## Calculated values of density and maximum atomic spin moment for crystals that contain oxygen

For 14 crystals that contain oxygen, the density and maximum atomic spin moment were calculated with PBEsol using VASP 6.6.1, and the results are given in the table.

```
crystal    structure  density (g/cm³)  max. spin moment of an atom (μB)
MnMoB2O6         R-3            4.681                             4.331
FeO           I4/mmm            6.166                             3.460
NdTaO4          P2/c            8.330                             2.811
MgCoHg2O4         Cm            8.133                             2.408
MnCoO2         P-3m1            6.956                             2.044
Sr2ZrFeO6      Fm-3m            5.758                             1.669
V3WO8           P2/m            6.368                             1.337
HfVO4       P2_12_12            7.489                             1.027
HfTi2VO8        Pmmm            5.847                             0.996
HfTi2VO8          Pm            3.661                             0.867
Sr2VBiO6      P4/mmm            6.331                             0.814
ScTiO3          R-3c            4.378                             0.703
CdCu4O5           Cm            6.277                             0.227
TaIr2RuO8       Cmm2           10.093                             0.197
```

Values of the maximum atomic spin moment range from 0.197 μB for TaIr2RuO8 to 4.331 μB for MnMoB2O6. Within this set, the density cannot be inferred from the maximum atomic spin moment, as no clear trend connects the two.